## Volume per atom and density across crystals of two elements

This entry collects volume per atom and density of 20 crystals of two elements. We calculated everything with PBE+D3, using GPAW 26.7.0. Mean atomic mass comes straight from the formula, not from the calculations.

```
crystal  structure  mean atomic mass (u)  volume per atom (Å³)  density (g/cm³)
CsI      CsCl type                 129.9                  50.7             4.26
PtSe2    CdI2 type                 117.7                  19.8             9.86
FeI2     CdI2 type                 103.2                  31.3             5.47
CdSe      wurtzite                  95.7                  28.5             5.58
SnSe2    CdI2 type                  92.2                  26.9             5.70
PtS2     CdI2 type                  86.4                  17.3             8.30
MoSe2     P6_3/mmc                  84.6                  20.4             6.89
HfS2     CdI2 type                  80.9                  22.4             6.01
NdN      rock salt                  79.1                  15.6             8.40
GaAs      wurtzite                  72.3                  23.5             5.12
SnS2     CdI2 type                  60.9                  23.2             4.37
MoSi2       I4/mmm                  50.7                  13.3             6.34
SnO2      P4_2/mnm                  50.2                  12.3             6.77
VS2      CdI2 type                  38.4                  17.0             3.74
TiSi          Cmmm                  38.0                  14.0             4.50
TiSi2       P6/mmm                  34.7                  13.7             4.20
SiO2         I-42d                  20.0                  14.8             2.25
SiO2        P6_222                  20.0                  14.1             2.36
SiO2           R32                  20.0                  16.3             2.04
LiO      CsCl type                  11.5                   7.6             2.51
```

Of all crystals in the table, CsI has the largest volume per atom (50.7 Å³) and LiO the smallest volume per atom (7.6 Å³). In most cases the crystal with the higher mean atomic mass also has the larger volume per atom. Not every pair follows it. For MoSi2 the mean atomic mass is 50.7 u and for SiO2 (R32) it is 20.0 u, but the volume per atom of MoSi2 (13.3 Å³) is smaller than that of SiO2 (R32) (16.3 Å³). Splitting the table: the 5 crystals that contain oxygen average 13.0 Å³ in volume per atom, the rest 22.5 Å³.